Calculated with PBE in ABINIT, the bulk modulus, formation energy, density and volume per atom of 9 crystals that contain magnesium are collected in the table below.

```
crystal,structure,bulk modulus (GPa),formation energy (eV/atom),density (g/cm³),volume per atom (Å³)
MgO,rock salt,147.41,-2.68,3.480,9.62
Mg4SiSnO8,F-43m,149.39,-2.43,4.119,10.71
Mg3ZnO4,Pm-3m,156.10,-2.33,4.305,9.75
Mg3ZnO4,Cmmm,155.09,-2.33,4.310,9.74
Mg3ZnO4,P4/mmm,155.49,-2.33,4.306,9.75
BaMgS2,R-3m,53.51,-1.63,3.743,25.04
MgZn2SeS2,P3m1,59.81,-0.97,3.700,22.30
MgGeN2,P3m1,127.83,-0.38,4.218,12.30
MgSnN2,P3m1,113.69,-0.23,4.904,14.48
```

At the top of the bulk modulus range sits Mg3ZnO4 (Pm-3m) with 156.10 GPa. At the bottom is BaMgS2 with 53.51 GPa. Bulk modulus and volume per atom tend to move in opposite directions here, with some exceptions. Against the tendency, Mg3ZnO4 (Pm-3m) shows a higher bulk modulus than MgO (156.10 GPa vs. 147.41 GPa), while its volume per atom is larger (9.75 Å³ vs. 9.62 Å³). The 5 crystals that contain oxygen have a mean bulk modulus of 152.70 GPa. The others average 88.71 GPa.